**Shear modulus, maximum zone-centre phonon frequency without LO shift, elastic constant C13 and elastic constant C33 for crystals that contain bismuth**

Calculations with PET-OMAD-S+D3(BJ) in UPET gave the shear modulus, maximum zone-centre phonon frequency without LO shift, elastic constant C13 and elastic constant C33 shown here. The set covers 9 crystals that contain bismuth.

| crystal | structure | shear modulus (GPa) | max. phonon at Γ, no LO shift (cm⁻¹) | C13 (GPa) | C33 (GPa) |
|---|---|---|---|---|---|
| GaBiSeO6 | P312 | 69.02 | 694 | 96.19 | 198.52 |
| GaBiTeO6 | P312 | 62.28 | 682 | 97.79 | 169.12 |
| Li2NbBiO6 | R3 | 50.97 | 714 | 10.60 | 147.90 |
| Li2BiPO6 | R3 | 43.96 | 717 | 11.69 | 105.06 |
| In5BiSb4 | R3m | 19.46 | 183 | 23.97 | 79.01 |
| BiSb3Se6 | R3m | 22.96 | 211 | 37.84 | 64.68 |
| BiSb3Te2Se4 | R3m | 20.89 | 200 | 40.79 | 63.02 |
| BiSb3S6 | R3m | 22.84 | 301 | 33.83 | 58.20 |
| BiPS4 | I-4 | 17.74 | 527 | 34.28 | 44.64 |

In most cases, where the maximum zone-centre phonon frequency without LO shift is higher, the shear modulus is higher. Compare Li2BiPO6 and GaBiSeO6. Li2BiPO6 has the higher maximum zone-centre phonon frequency without LO shift, 717 cm⁻¹ against 694 cm⁻¹. Its shear modulus, 43.96 GPa, is still lower than the 69.02 GPa of GaBiSeO6. One more exception concerns BiPS4 and BiSb3Se6. The maximum zone-centre phonon frequency without LO shift is 527 cm⁻¹ for BiPS4 and 211 cm⁻¹ for BiSb3Se6, so it is higher for BiPS4. The shear modulus is 17.74 GPa for BiPS4 and 22.96 GPa for BiSb3Se6. So BiPS4 has the lower shear modulus here as well. Group 1: the 4 crystals that contain antimony, mean maximum zone-centre phonon frequency without LO shift 224 cm⁻¹. Group 2: all others, mean maximum zone-centre phonon frequency without LO shift 667 cm⁻¹. The maximum zone-centre phonon frequency without LO shift is highest for Li2BiPO6 and lowest for In5BiSb4. The two values are 717 cm⁻¹ and 183 cm⁻¹. Calculations like these do not tell whether a crystal can actually be made. Several of the crystals here exist only on paper.